For 12 crystals that contain chlorine, I give the volume per atom and band gap below. These are calculated values, obtained with PBE as implemented in VASP.

| crystal | volume per atom (Å³) | band gap (eV) |
|---|---|---|
| LiCl (wurtzite) | 21.0 | 5.93 |
| NaCl (zinc blende) | 30.4 | 4.86 |
| Cs2HfCl6 (Fm-3m) | 34.3 | 4.24 |
| AlCl3 (R-3c) | 21.1 | 3.20 |
| In4Tl4IBr4Cl3 (I4mm) | 33.2 | 1.68 |
| CsRbSnBr4Cl2 (I-4m2) | 36.6 | 1.56 |
| Cs2GePbCl6 (P4/mmm) | 34.3 | 1.40 |
| CsKAgSbCl6 (F-43m) | 31.2 | 1.34 |
| Cs2CdHgCl6 (Fm-3m) | 30.9 | 0.48 |
| GaCuAsCl (Cc) | 24.3 | 0.30 |
| Al7CCl12 (R-3) | 22.1 | 0.00 |
| Mg2CdSbCl3 (P4/mmm) | 25.4 | 0.00 |

LiCl and AlCl3 share almost the same volume per atom, at 21.0 Å³ and 21.1 Å³, but their band gap differs, 5.93 eV for LiCl and 3.20 eV for AlCl3. There is no evident trend connecting the volume per atom with the band gap in these data.

PBE tends to overestimate volumes slightly. The densities here are correspondingly slightly too low.